**Calculated substitution energy, change in volume per atom and distance to the site's neighbours for magnesium-doped crystals**

These 18 magnesium-doped crystals are listed with their substitution energy, change in volume per atom and distance to the site's neighbours, which we calculated with PET-OMat-S+D3(BJ) in UPET 0.3.1.

```
crystal    crystal structure                                                                defect  substitution energy (eV)  change in volume (%)  mean distance to neighbours (Å)
LiAlO2              P4_12_12                                            Mg-doped, cell of 32 atoms                      1.31                   2.3                             1.99
ZnGeO3                   R-3                                            Mg-doped, cell of 40 atoms                     -3.04                  -0.3                             2.04
AlN                 P6_3/mmc                                            Mg-doped, cell of 32 atoms                      2.02                   1.4                             2.06
GaAl3N4                Pm-3m                                            Mg-doped, cell of 32 atoms                     -0.93                   1.2                             2.09
LiTaO3                   R3c                                            Mg-doped, cell of 40 atoms                     -0.66                  -0.1                             2.09
Al3InO6                   R3                                            Mg-doped, cell of 40 atoms                     -1.75                  -0.8                             2.12
LaAuO2              P6_3/mmc                                            Mg-doped, cell of 32 atoms                      4.35                  -3.6                             2.24
CuAg3Cl4               P-43m                                            Mg-doped, cell of 32 atoms                     -2.45                   1.4                             2.36
InB3Sb2P2                R3m                                            Mg-doped, cell of 32 atoms                     -0.67                  -1.1                             2.39
WS2                 P6_3/mmc                                            Mg-doped, cell of 24 atoms                      2.78                   1.1                             2.47
LiZnP           half-Heusler                                            Mg-doped, cell of 48 atoms                      0.91                   1.0                             2.48
AlIn5As6                  Cm                                            Mg-doped, cell of 48 atoms                     -0.21                  -0.4                             2.57
Al3InAs4               P-43m                                            Mg-doped, cell of 32 atoms                      0.34                   1.0                             2.57
CaZn2As2               P-3m1                                            Mg-doped, cell of 30 atoms                     -0.73                   0.9                             2.59
ZnTe                wurtzite  Mg-doped, +0.8% biaxial strain in the (0001) plane, cell of 36 atoms                     -0.83                   0.4                             2.77
Sb2Te2Se                 R3m                                            Mg-doped, cell of 35 atoms                     -1.73                  -1.4                             2.89
BiSbTe2Se                 Cm                                            Mg-doped, cell of 30 atoms                     -1.13                  -2.0                             2.94
Na3Sb               P6_3/mmc                                            Mg-doped, cell of 24 atoms                      0.67                  -1.1                             3.30
```

Mg-doped LaAuO2 has the highest substitution energy in the table, 4.35 eV, while Mg-doped ZnGeO3 has the lowest, -3.04 eV. There is no clear pattern between change in volume per atom and substitution energy across these crystals.